## Table of mean nearest-neighbour distance, maximum atomic spin moment and work function for films with (100) faces

The table lists the mean nearest-neighbour distance, maximum atomic spin moment and work function of 6 films with (100) faces, calculated with PBE in VASP.

| crystal | crystal structure | film | mean nearest-neighbour distance (Å) | max. spin moment of an atom (μB) | work function (eV) |
|---|---|---|---|---|---|
| V3Mn3Se2O10(100) | – | 10 Å, Se at the surface | 1.942 | 3.60 | 5.40 |
| FeNi4(100) | C2/m | 3.6 Å | 2.397 | 2.88 | 4.87 |
| Co3Ag(100) | I4/mmm | 5.5 Å | 2.543 | 1.88 | 4.56 |
| Ta3V2W5(100) | – | 8 Å, V at the surface | 2.676 | 1.30 | 3.66 |
| VO2(100) | rutile | 4.6 Å | 1.803 | 1.04 | 5.50 |
| CoRuSi2(100) | P2_1 | 9.2 Å | 2.317 | 0.00 | 4.40 |

The work function ranged from 3.66 eV for Ta3V2W5(100) to 5.50 eV for VO2(100). When the crystals were compared pairwise, the one with the larger work function usually had the smaller mean nearest-neighbour distance. For FeNi4(100) and CoRuSi2(100), the relation was reversed: FeNi4(100) had the larger work function (4.87 eV, compared with 4.40 eV), yet its mean nearest-neighbour distance (2.397 Å) was larger than that of CoRuSi2(100) (2.317 Å).